# Computed lattice parameter c, minimum optical phonon frequency and maximum zone-centre phonon frequency without LO shift for crystals of the CdI2 type

The table below lists the lattice parameter c, minimum optical phonon frequency and maximum zone-centre phonon frequency without LO shift of 10 crystals of the CdI2 type, all calculated with PET-MAD-S 1.6 in UPET.

| crystal | c (Å) | min. optical phonon at Γ (cm⁻¹) | max. phonon at Γ, no LO shift (cm⁻¹) |
|---|---|---|---|
| WMo2 | 2.75 | 158 | 197.64 |
| Ag2O | 4.95 | 119 | 321.55 |
| NbMo2 | 6.21 | 87 | 236.45 |
| In2Cu | 6.24 | 62 | 189.54 |
| Al2Cu | 6.25 | 157 | 350.06 |
| Cu2Ru | 6.41 | 100 | 225.50 |
| Al2Ge | 6.86 | 56 | 274.61 |
| Al2Sn | 7.14 | 52 | 295.19 |
| Al2Pb | 7.36 | 19 | 292.30 |
| Mg2Pb | 7.51 | 63 | 248.64 |

As a loose trend, the lattice parameter c is smaller in those crystals whose minimum optical phonon frequency is higher. One pair that breaks the pattern is Al2Cu and NbMo2. Although Al2Cu has a higher minimum optical phonon frequency (157 cm⁻¹, compared with 87 cm⁻¹ for NbMo2), its lattice parameter c is larger (6.25 Å, compared with 6.21 Å).

A mean lattice parameter c of 6.90 Å for the 4 crystals that contain aluminium compares with 5.68 Å for all the others. The minimum optical phonon frequency of WMo2 (158 cm⁻¹) is close to that of Al2Cu (157 cm⁻¹), but the lattice parameter c is not: 2.75 Å for WMo2, 6.25 Å for Al2Cu.